# Calculated formation energy and effective hole mass of crystals that contain phosphorus

For 7 crystals that contain phosphorus, the table gives the formation energy and effective hole mass as calculated with PBEsol. The calculations were run in GPAW 26.7.0.

```
crystal           formation energy (eV/atom)  hole mass (mₑ)
CdAgPO4 (Cmcm)                       -1.5115             1.5
Sc2In2P3F3 (C2)                      -1.6827             1.2
Al5InAs2P4 (P1)                      -0.4713             0.3
B4Sb2AsP (I-42m)                      0.1431             0.2
NaLaCd4P4 (P2/m)                     -0.4974             0.2
Al3In3As4P2 (Cm)                     -0.3232             0.2
In6AsP5 (Pm)                         -0.2150             0.1
```

Of the crystals in the table, CdAgPO4 has the largest effective hole mass, at 1.5 mₑ, and In6AsP5 has the smallest, at 0.1 mₑ. Across most of the table, the crystals with a larger effective hole mass are the ones with a lower formation energy. Sc2In2P3F3 and CdAgPO4 are one counterexample. The effective hole mass of CdAgPO4 (1.5 mₑ) is larger than that of Sc2In2P3F3 (1.2 mₑ), but the formation energy of CdAgPO4 (-1.5115 eV/atom) is higher than that of Sc2In2P3F3 (-1.6827 eV/atom). If only the 4 crystals that contain arsenic are considered, the mean effective hole mass is 0.2 mₑ. The remaining crystals give a mean of 1.0 mₑ.

The calculations describe the crystals as given, but they do not establish that all of them can be made. Some have so far existed only on paper.